Below are 11 crystals of space group P-6m2 that contain tin. Their density, volume per atom and formation energy come from calculations with PBEsol, run in VASP. One column needs no calculation at all. The mean atomic mass comes straight from the chemical formula.

| crystal | density (g/cm³) | volume per atom (Å³) | mean atomic mass (u) | formation energy (eV/atom) |
|---|---|---|---|---|
| BaSrSn2S6 | 4.4 | 24.77 | 65 | −1.00 |
| Ge3Sn | 5.5 | 25.63 | 84 | 0.05 |
| In7Sn | 7.4 | 25.86 | 115 | 0.01 |
| Ag2SnPbO4 | 7.6 | 16.44 | 76 | −0.68 |
| Ni4GeSn | 9.4 | 12.49 | 71 | −0.23 |
| CuAuSn2 | 10.2 | 20.33 | 124 | −0.16 |
| Fe12SnPbBi2 | 10.3 | 14.31 | 88 | 0.23 |
| Pd4GeSn | 11.0 | 15.56 | 103 | −0.47 |
| Cu3Au3Sn2 | 12.8 | 16.54 | 127 | −0.02 |
| Au3Pd3Sn2 | 14.0 | 16.98 | 143 | −0.28 |
| Pt4GeSn | 16.8 | 16.04 | 162 | −0.26 |

Pt4GeSn has the highest density in the table, 16.8 g/cm³. At the other end, BaSrSn2S6 has the lowest density, 4.4 g/cm³. The mean atomic mass and the density tend to move together. A crystal with a higher mean atomic mass usually has a higher density as well. Not every pair fits. Compare Ge3Sn (mean atomic mass 84 u, density 5.5 g/cm³) with Ni4GeSn (mean atomic mass 71 u, density 9.4 g/cm³). The mean atomic mass is higher for Ge3Sn, and yet the density is lower. Why is Ge3Sn less dense than Ni4GeSn when its atoms are heavier? Its atoms take up more room, with 25.63 Å³ against 12.49 Å³. Density equals mean atomic mass divided by volume per atom, and here the volume wins. Another exception is In7Sn compared with Fe12SnPbBi2. In7Sn has the higher mean atomic mass, 115 u against 88 u. Yet its density is lower, 7.4 g/cm³ compared with 10.3 g/cm³. Although In7Sn has the heavier atoms, it is the less dense crystal. This follows from the volume per atom, which is 25.86 Å³ for In7Sn but only 14.31 Å³ for Fe12SnPbBi2. Dividing mass by volume, the extra room gives In7Sn the lower density. Down the group, the density increases at every step: Ni4GeSn 9.4 g/cm³, Pd4GeSn 11.0 g/cm³, Pt4GeSn 16.8 g/cm³. For the density, a mean of 12.3 g/cm³ holds for the 3 crystals that contain gold, and a mean of 9.1 g/cm³ for the others.